Data on films with (11-20) faces: surface energy and mean nearest-neighbour distance

The table below gives the surface energy and mean nearest-neighbour distance of 17 films with (11-20) faces, calculated with EAM in LAMMPS.

| crystal | crystal structure | film | surface energy (J/m²) | mean nearest-neighbour distance (Å) |
|---|---|---|---|---|
| Re(11-20) | hcp | 6.9 Å | 2.93 | 2.6861 |
| NiCu(11-20) | R-3m | 7.5 Å | 2.78 | 2.4868 |
| FeNiPt(11-20) | P3m1 | 5.3 Å | 2.46 | 2.4913 |
| Co2Ni2Pt(11-20) | R3m | 3.9 Å | 2.39 | 2.4743 |
| Cu(11-20) | hcp | 7.7 Å | 2.09 | 2.5170 |
| FeMo2(11-20) | CdI2 type | 4.3 Å | 1.98 | 2.5508 |
| FeNi(11-20) | WC type | 7.5 Å | 1.82 | 2.4336 |
| FePd(11-20) | R-3m | 8.2 Å | 1.81 | 2.5812 |
| FeNiCu(11-20) | P3m1 | 6.2 Å | 1.81 | 2.4748 |
| Cu4Ag3Pt(11-20) | R3m | 6.8 Å | 1.47 | 2.5825 |
| AuPd(11-20) | R-3m | 7.2 Å | 1.43 | 2.7009 |
| Al5Ni2(11-20) | R-3m | 7.1 Å | 1.35 | 2.5113 |
| ZrTi2(11-20) | P-6m2 | 9.4 Å | 1.30 | 2.8296 |
| Al2NiAg(11-20) | R3m | 8.6 Å | 1.17 | 2.6163 |
| AlAg(11-20) | WC type | 7.4 Å | 1.12 | 2.7567 |
| Al7Cu(11-20) | R-3m | 5.7 Å | 1.12 | 2.6971 |
| Ag(11-20) | hcp | 5.7 Å | 1.01 | 2.8087 |

There is a general tendency for a higher surface energy to be accompanied by a smaller mean nearest-neighbour distance. Compare Re(11-20) with FeNiCu(11-20): the surface energy is 2.93 J/m² for Re(11-20) and 1.81 J/m² for FeNiCu(11-20), so higher for Re(11-20), whereas the mean nearest-neighbour distance of Re(11-20), 2.6861 Å, is larger than that of FeNiCu(11-20), 2.4748 Å.